# Crystals of space group R3m: density, Young's modulus and elastic constant C11

Each row is one of 9 crystals of space group R3m. The columns hold density, Young's modulus and elastic constant C11. The values come from PET-MAD-S 1.6 calculations run in UPET 0.3.1.

<table>
<tr><th>crystal</th><th>density (g/cm³)</th><th>Young's modulus (GPa)</th><th>C11 (GPa)</th></tr>
<tr><td>NaAgBrCl</td><td>4.3</td><td>31.17</td><td>49.3</td></tr>
<tr><td>Cd2AsCl</td><td>4.8</td><td>30.90</td><td>70.3</td></tr>
<tr><td>ZnSiBi2</td><td>6.9</td><td>51.17</td><td>75.0</td></tr>
<tr><td>Al2Ga2Sb3As</td><td>4.8</td><td>79.52</td><td>101.1</td></tr>
<tr><td>TlSiP</td><td>5.9</td><td>82.24</td><td>105.2</td></tr>
<tr><td>In2TeC</td><td>6.2</td><td>69.18</td><td>113.0</td></tr>
<tr><td>Al3B2Sb3As2</td><td>4.6</td><td>101.01</td><td>114.5</td></tr>
<tr><td>HfMoSiN</td><td>9.6</td><td>201.15</td><td>248.9</td></tr>
<tr><td>Ti5W3C4</td><td>9.1</td><td>166.99</td><td>346.6</td></tr>
</table>

The elastic constant C11 ranges from 49.3 GPa for NaAgBrCl to 346.6 GPa for Ti5W3C4. Where the elastic constant C11 is higher, the Young's modulus is usually higher too. Cd2AsCl and NaAgBrCl are one exception to this. The elastic constant C11 of Cd2AsCl is higher (70.3 GPa against 49.3 GPa). Its Young's modulus is lower (30.90 GPa against 31.17 GPa).